Density of states near the Fermi level, elastic constant C13, transverse speed of sound and longitudinal speed of sound of crystals that contain titanium

Here are density of states near the Fermi level, elastic constant C13, transverse speed of sound and longitudinal speed of sound for 7 crystals that contain titanium. Every value was calculated with PBEsol, using VASP 6.6.1.

| crystal | structure | DOS within 0.2 eV of the Fermi level (states/eV per atom) | C13 (GPa) | transverse speed of sound (km/s) | longitudinal speed of sound (km/s) |
|---|---|---|---|---|---|
| Hf2TiC3 | I4/mmm | 0.1 | 107.3 | 4.2 | 6.886 |
| ZrTi2C3 | I4/mmm | 0.1 | 111.8 | 5.6 | 9.241 |
| HfTi2CN2 | P-3m1 | 0.3 | 164.1 | 4.7 | 7.827 |
| NaTiAs | P4/nmm | 0.9 | 35.2 | 2.2 | 4.268 |
| TiAlCo | I4mm | 0.9 | 126.7 | 3.7 | 6.755 |
| Ti2CuRu | P4/mmm | 1.0 | 144.4 | 2.9 | 5.915 |
| Ti3W5 | R32 | 1.1 | 208.2 | 1.9 | 4.631 |

Crystals with a higher density of states near the Fermi level mostly have a lower transverse speed of sound, though not in every case. Compare HfTi2CN2 with Hf2TiC3: HfTi2CN2 has the higher density of states near the Fermi level, 0.3 states/eV per atom against 0.1 states/eV per atom, while its transverse speed of sound of 4.7 km/s is higher than the 4.2 km/s of Hf2TiC3. The 3 crystals that contain carbon have a mean density of states near the Fermi level of 0.2 states/eV per atom, the others one of 1.0 states/eV per atom.